Below are 12 crystals that contain oxygen with their volume per atom and band gap. All values were calculated with PBE in GPAW 26.7.0.

| crystal | structure | volume per atom (Å³) | band gap (eV) |
|---|---|---|---|
| SnO | zinc blende | 20.40 | 0.000 |
| NaBiO2 | P4mm | 16.88 | 1.240 |
| SrHf3O6 | R3m | 13.49 | 0.000 |
| MgSn2O3 | P2_1/m | 18.83 | 1.208 |
| LuAlO3 | I4/mcm | 10.17 | 4.024 |
| Sb2O3 | P-3m1 | 14.44 | 0.426 |
| SrSnO2 | R3m | 19.34 | 1.917 |
| Rh3O4 | Fd-3m | 11.97 | 0.000 |
| Cu4SiCO6 | C2 | 14.81 | 1.450 |
| IrRu3O8 | Cmmm | 10.65 | 0.000 |
| NaLuO2 | R-3m | 13.52 | 3.586 |
| W2GeSnO10 | Pm | 18.03 | 0.865 |

- The volume per atom ranges from 10.17 Å³ for LuAlO3 up to 20.40 Å³ for SnO.
- There is no obvious link between the band gap and the volume per atom here.
- The 4 crystals that contain tin have a mean volume per atom of 19.15 Å³, compared with 13.24 Å³ for the rest.